For each of 16 crystals that contain copper, the density of states near the Fermi level, mean nearest-neighbour distance and Fermi velocity were calculated using rev-vdW-DF2 as implemented in CP2K, and the results are collected in the following table.

| crystal | DOS within 0.2 eV of the Fermi level (states/eV per atom) | mean nearest-neighbour distance (Å) | mean Fermi velocity (×10⁵ m/s) |
|---|---|---|---|
| CuAg2Sn (Heusler) | 0.23 | 2.87 | 11.4 |
| InCuAg2 (P3m1) | 0.30 | 2.77 | 10.5 |
| CuAgSnBi (P3m1) | 0.41 | 2.76 | 8.2 |
| InCu2Ag (F-43m) | 0.27 | 2.75 | 12.8 |
| CuAuSnBi (P3m1) | 0.46 | 2.75 | 7.9 |
| CuPdSnBi (P3m1) | 0.41 | 2.73 | 9.2 |
| Ti2CuRu (P4/mmm) | 0.97 | 2.65 | 2.6 |
| CuW (P4/mmm) | 0.80 | 2.64 | 4.9 |
| Ti2AlCu (Pmmm) | 0.97 | 2.63 | 3.1 |
| TiCu (P4/nmm) | 0.60 | 2.60 | 3.7 |
| AlCuAg (half-Heusler) | 0.40 | 2.57 | 11.2 |
| Cu2AgSn (P-6m2) | 0.42 | 2.56 | 9.2 |
| NiCuRu (Imm2) | 1.55 | 2.56 | 2.0 |
| Al2Cu (antifluorite) | 0.28 | 2.50 | 11.5 |
| AlCuIr (half-Heusler) | 0.48 | 2.46 | 4.7 |
| CuSnO2 (P4mm) | 0.30 | 2.05 | 4.3 |

The density of states near the Fermi level ranges from 0.23 states/eV per atom for CuAg2Sn to 1.55 states/eV per atom for NiCuRu. The density of states near the Fermi level and the Fermi velocity are inversely correlated in this set: a higher density of states near the Fermi level is mostly accompanied by a lower Fermi velocity. Cu2AgSn and CuSnO2 depart from this trend: Cu2AgSn has the higher density of states near the Fermi level (0.42 states/eV per atom against 0.30 states/eV per atom), yet its Fermi velocity is higher (9.2 ×10⁵ m/s against 4.3 ×10⁵ m/s). The 3 crystals that contain titanium have a mean density of states near the Fermi level of 0.85 states/eV per atom, compared with 0.49 states/eV per atom for the remainder. Calculations of this kind do not show whether all of these crystals can be made, and some of them exist only on paper.